Calculated mean nearest-neighbour distance, formation energy and density of states near the Fermi level of crystals of space group P-6m2

The following table contains calculated mean nearest-neighbour distance, formation energy and density of states near the Fermi level for 12 crystals of space group P-6m2. The calculations used PBE as implemented in VASP.

| crystal | mean nearest-neighbour distance (Å) | formation energy (eV/atom) | DOS within 0.2 eV of the Fermi level (states/eV per atom) |
|---|---|---|---|
| Li2TaZnO4 | 1.961 | -2.049 | 0.082 |
| Ti2TaN3 | 2.177 | -1.324 | 0.583 |
| MnCo3 | 2.457 | 0.057 | 1.354 |
| Ta3Cu5 | 2.491 | 0.375 | 1.021 |
| MgZr4AlC2 | 2.517 | -0.606 | 0.619 |
| NiRh5 | 2.631 | 0.058 | 1.900 |
| K2NCl | 2.649 | -0.881 | 0.747 |
| Hg2AsF | 2.651 | -0.495 | 0.243 |
| MgAu4Ge | 2.740 | -0.193 | 0.351 |
| Sn2TeSe | 3.110 | -0.298 | 0.148 |
| CaY6Ag | 3.477 | 0.112 | 1.930 |
| CaLiY6 | 3.537 | 0.166 | 2.038 |

Crystals with a higher formation energy generally have a higher density of states near the Fermi level as well. Contrary to this tendency, the density of states near the Fermi level of MgAu4Ge (0.351 states/eV per atom) is lower than that of K2NCl (0.747 states/eV per atom), even though the formation energy of MgAu4Ge (-0.193 eV/atom) is higher than that of K2NCl (-0.881 eV/atom). The tendency is also not followed by Sn2TeSe relative to Ti2TaN3: with a higher formation energy (-0.298 eV/atom as opposed to -1.324 eV/atom), Sn2TeSe has a lower density of states near the Fermi level (0.148 states/eV per atom as opposed to 0.583 states/eV per atom).